The table below gives band gaps for 12 crystals that contain zinc, calculated with r2SCAN+D3(BJ) using VASP. All crystal structures were first relaxed with PBEsol, and the calculations were then done on those structures. The column with the mean atomic mass was not calculated. It is simply worked out from the chemical formula.

| crystal | structure | mean atomic mass (u) | band gap (eV) |
|---|---|---|---|
| MgZnTe2 | P-4m2 | 86.2 | 2.17 |
| Li6ZnGa2 | C2/m | 27.4 | 0.00 |
| Zn8SeS7 | P3m1 | 51.7 | 2.24 |
| MgZn3Te4 | P-43m | 91.4 | 1.96 |
| ZnTe | wurtzite | 96.5 | 1.96 |
| CaZn2AsP | P2/m | 55.3 | 0.00 |
| ZnHg3S4 | P-43m | 99.4 | 0.44 |
| ZnCuO2 | P3m1 | 40.2 | 0.00 |
| ZnHgSe2 | R3m | 106.0 | 0.27 |
| ZnAg | CsCl type | 86.6 | 0.00 |
| ZnHgSe2 | P6_3mc | 106.0 | 0.29 |
| ZnGeP2 | I-42d | 50.0 | 1.41 |

Sorting by mean atomic mass does not put the crystals in any recognisable order of band gap. Compare MgZnTe2 and ZnAg. Their mean atomic masses, 86.2 u and 86.6 u, are close, while their band gaps are not: 2.17 eV for MgZnTe2, 0.00 eV for ZnAg. Of the crystals in the table, 3 contain tellurium. Their band gap averages 2.03 eV, while the other crystals average 0.52 eV.